We report the outward shift of the neighbours, defect formation energy and maximum shift of a host atom of 20 point defects in crystals that contain cadmium. Each value was calculated with r2SCAN, as implemented in VASP 6.6.1.

| crystal | crystal structure | defect | mean outward shift of neighbours (Å) | defect formation energy (eV) | max. shift of a host atom (Å) |
|---|---|---|---|---|---|
| Mg3Zn2CdSe6 | P3m1 | Mg vacancy (site 2 of 3), cell of 35 atoms | -0.110 | 5.416 | 0.16 |
| CdZnS2 | P-4m2 | Cd-on-S antisite, cell of 32 atoms | 0.125 | 4.370 | 0.66 |
| Cd2SeS | P3m1 | Cd vacancy (next to 3 S and 1 Se), cell of 31 atoms | -0.087 | 4.317 | 0.28 |
| ZnCd5Se3S3 | P3m1 | Cd vacancy (site 1 of 5), cell of 35 atoms | -0.108 | 4.152 | 0.28 |
| Cd5Se2S3 | R3m | Cd-on-Se antisite (site 1 of 2), cell of 30 atoms | 0.136 | 4.024 | 0.40 |
| Cd2SnO4 | Pbam | O vacancy (5-fold site), cell of 27 atoms | -0.048 | 3.904 | 0.11 |
| Cd6TeSe5 | Cm | Cd vacancy (site 6 of 6), cell of 23 atoms | -0.174 | 3.518 | 0.32 |
| CdO | rock salt | O vacancy, cell of 31 atoms | -0.022 | 3.313 | 0.02 |
| KCdSb | P4/nmm | K vacancy, cell of 23 atoms | -0.029 | 1.785 | 0.10 |
| Mg3Zn2CdO6 | P3m1 | Cd-on-Zn antisite (site 1 of 2), cell of 36 atoms | 0.187 | 1.116 | 0.20 |
| CdPt3 | Cu3Au type | Pt vacancy, cell of 31 atoms | -0.044 | 1.111 | 0.16 |
| MgCdTe2 | P-4m2 | Cd-on-Mg antisite, cell of 32 atoms | 0.042 | 0.988 | 0.04 |
| Na2CdPb | F-43m | Cd-on-Pb antisite, cell of 32 atoms | -0.073 | 0.320 | 0.10 |
| CdPb4Te4S | R3m | Cd-on-Pb antisite (site 1 of 4), cell of 30 atoms | -0.172 | 0.282 | 0.24 |
| ZnCd5Se4S2 | P3m1 | Se-on-S antisite (site 2 of 2), cell of 36 atoms | 0.085 | 0.104 | 0.09 |
| Cd3Hg3Se5S | P3m1 | S-on-Se antisite (site 1 of 5), cell of 36 atoms | -0.088 | 0.045 | 0.11 |
| CdAg3 | P6_3/mmc | Ag-on-Cd antisite, cell of 24 atoms | -0.015 | -0.020 | 0.02 |
| CdHg2Te2Se | P3m1 | Se-on-Te antisite (next to 1 Cd and 3 Hg), cell of 24 atoms | -0.114 | -0.154 | 0.16 |
| AlInCdTe4 | I-4 | Al-on-In antisite, cell of 35 atoms | -0.167 | -0.209 | 0.17 |
| ZnCd3S4 | Cm | Zn-on-Cd antisite (site 1 of 3), cell of 32 atoms | -0.155 | -0.306 | 0.19 |

No systematic trend connects the defect formation energy with the outward shift of the neighbours in the table. The Cd-on-Zn antisite in Mg3Zn2CdO6 has the largest outward shift of the neighbours in the table, and the Cd vacancy in Cd6TeSe5 has the smallest outward shift of the neighbours. All defects are treated as neutral, with energies given for atoms exchanged with the pure elements.